Computed mean nearest-neighbour distance and in-plane Young's modulus of single layers

Listed below are the mean nearest-neighbour distance and in-plane Young's modulus of 16 single layers. The values were calculated with the chgnet package at the CHGNet 0.3.0 level.

| crystal | mean nearest-neighbour distance (Å) | in-plane Young's modulus (N/m) |
|---|---|---|
| BN | 1.45 | 211.4 |
| BP | 1.89 | 95.5 |
| MoSe2 | 2.55 | 82.4 |
| Si5C3 | 1.85 | 62.2 |
| ZrTiP2Cl2 | 2.49 | 37.1 |
| B3PN2 | 1.53 | 36.7 |
| CuBr | 2.50 | 24.6 |
| GaAuTeSe | 2.52 | 18.1 |
| Ga2TeSe | 2.54 | 16.7 |
| TiTe2 | 2.77 | 15.0 |
| FeCl3 | 2.41 | 14.7 |
| ZrTe2 | 2.92 | 14.6 |
| HfSn2Se6 | 2.70 | 13.4 |
| HfTe2 | 2.90 | 9.6 |
| Ga6Te5Se | 2.57 | 6.9 |
| Bi2Se3 | 2.92 | 2.2 |

The highest in-plane Young's modulus is found for BN (211.4 N/m), the lowest for Bi2Se3 (2.2 N/m). In most cases, the mean nearest-neighbour distance is smaller where the in-plane Young's modulus is higher. An exception is provided by MoSe2 and FeCl3: MoSe2 has the higher in-plane Young's modulus (82.4 N/m against 14.7 N/m), yet its mean nearest-neighbour distance is larger (2.55 Å against 2.41 Å). The trend is also broken by ZrTe2 and Ga6Te5Se, since the in-plane Young's modulus of ZrTe2 (14.6 N/m) is higher than that of Ga6Te5Se (6.9 N/m), while the mean nearest-neighbour distance of ZrTe2 (2.92 Å) is larger than that of Ga6Te5Se (2.57 Å). A close match in in-plane Young's modulus between ZrTiP2Cl2 (37.1 N/m) and B3PN2 (36.7 N/m) is not reflected in the mean nearest-neighbour distance, which amounts to 2.49 Å and 1.53 Å, respectively. The 3 crystals that contain boron show a mean in-plane Young's modulus of 114.5 N/m, compared with 24.4 N/m for the remaining ones.